Calculations with MACE-MPA-0+D3(BJ) in MACE supply the change in volume per atom and distance to the site's neighbours of the 11 point defects in crystals that contain germanium shown below.

```
crystal      crystal structure                                                               defect  change in volume (%)  mean distance to neighbours (Å)
Ge2SiN4                  I-42d                                           Bi-doped, cell of 28 atoms                  4.65                           2.2057
Mg2Ge             antifluorite                                           Ca-doped, cell of 24 atoms                  2.54                           2.8027
Si2GeO6                     C2                                                              16.7% N                  1.60                           1.7349
ZrSiGe2O8                 C2/m                                           Bi-doped, cell of 48 atoms                  1.13                           2.1488
Sr6SiGeO2                 Imm2                                                              12.5% N                  0.80                           2.5067
ZnCu2GeS4                I-42m                                                             3.12% Cl                  0.63                           2.5782
SiGeO4                    Cmmm  Al-doped, −1.5% biaxial strain in the (001) plane, cell of 48 atoms                  0.30                           1.8743
In4SiGe3O14               R-3m                                           Al-doped, cell of 44 atoms                 -0.09                           1.9069
GeSnS4                    P3m1                                           Sb-doped, cell of 24 atoms                 -0.15                           2.5564
GeP                       C2/m                                           Si-doped, cell of 36 atoms                 -0.36                           2.3347
Cd2GeSn2O8                C2/m                                            V-doped, cell of 26 atoms                 -2.14                           1.9841
```

The values of distance to the site's neighbours lie between 1.7349 Å, found for Si2GeO6 with 16.7% N, and 2.8027 Å, found for Ca-doped Mg2Ge. Within this set of crystals, the change in volume per atom shows no evident dependence on the distance to the site's neighbours. Taking separately the 6 crystals that contain oxygen, one obtains a mean distance to the site's neighbours of 2.0259 Å. The remaining crystals give 2.4955 Å.